**Band gap and effective electron mass of crystals that contain arsenic, calculated values**

We report the band gap and effective electron mass of 9 crystals that contain arsenic. Each value was calculated with LDA, as implemented in GPAW. The crystal structures had been relaxed with r2SCAN before these calculations.

```json
[
  {"crystal": "Al3GaIn2Sb2As4 (Cm)", "band gap (eV)": 0.331, "electron mass (mₑ)": 0.03},
  {"crystal": "AlIn3As2P2 (Cmm2)", "band gap (eV)": 0.453, "electron mass (mₑ)": 0.04},
  {"crystal": "Ga5As3P2 (Imm2)", "band gap (eV)": 0.809, "electron mass (mₑ)": 0.05},
  {"crystal": "Al3In2As4P (Cm)", "band gap (eV)": 0.821, "electron mass (mₑ)": 0.07},
  {"crystal": "Al4Sb3As (Amm2)", "band gap (eV)": 0.396, "electron mass (mₑ)": 0.09},
  {"crystal": "Al6As5P (Pm)", "band gap (eV)": 1.253, "electron mass (mₑ)": 0.31},
  {"crystal": "BeGeAs2 (I-42d)", "band gap (eV)": 0.637, "electron mass (mₑ)": 0.31},
  {"crystal": "Al5GaSbAs3P2 (Cm)", "band gap (eV)": 0.883, "electron mass (mₑ)": 0.31},
  {"crystal": "CsCdAs3O6 (R3)", "band gap (eV)": 2.417, "electron mass (mₑ)": 0.93}
]
```

CsCdAs3O6 has the largest band gap in the table, and Al3GaIn2Sb2As4 has the smallest band gap. A larger band gap is, in most cases, accompanied by a larger effective electron mass. Ga5As3P2 departs from this trend. Its band gap is larger than that of Al4Sb3As (0.809 eV against 0.396 eV), yet its effective electron mass is smaller (0.05 mₑ against 0.09 mₑ). For the 6 crystals that contain aluminium, the mean band gap is 0.690 eV. The remaining crystals average 1.288 eV.